Calculated defect formation energy and maximum gap near the Fermi level for scandium vacancies in crystals that contain nitrogen

This table records the defect formation energy and maximum gap near the Fermi level obtained for 7 scandium vacancies in crystals that contain nitrogen. All values were calculated with PBEsol in Quantum ESPRESSO.

```
crystal    crystal structure                                      defect  defect formation energy (eV)  max. gap near the Fermi level (eV)
ScN              zinc blende                Sc vacancy, cell of 31 atoms                         6.495                                1.72
YSc2InN4                 R3m  Sc vacancy (site 1 of 2), cell of 31 atoms                         9.800                                1.07
Sc3GaN4                P-43m                Sc vacancy, cell of 31 atoms                         9.559                                1.32
Sc5InN6                 P2/m  Sc vacancy (site 2 of 3), cell of 23 atoms                         9.762                                1.08
ScAlIn2N4               C2/m                Sc vacancy, cell of 31 atoms                         8.799                                1.56
Sc6InN7                 C2/m  Sc vacancy (site 3 of 3), cell of 41 atoms                         9.598                                0.76
Sc2AlInN4               R-3m                Sc vacancy, cell of 31 atoms                         9.058                                1.55
```

Crystals with a larger maximum gap near the Fermi level mostly had a lower defect formation energy. The Sc vacancy in YSc2InN4 and the Sc vacancy in Sc6InN7 did not follow this tendency. The Sc vacancy in YSc2InN4 had the larger maximum gap near the Fermi level of the two (1.07 eV against 0.76 eV), but its defect formation energy of 9.800 eV was higher than the 9.598 eV of the Sc vacancy in Sc6InN7. The Sc vacancy in YSc2InN4 had the highest defect formation energy in the table (9.800 eV), and the Sc vacancy in ScN had the lowest defect formation energy (6.495 eV).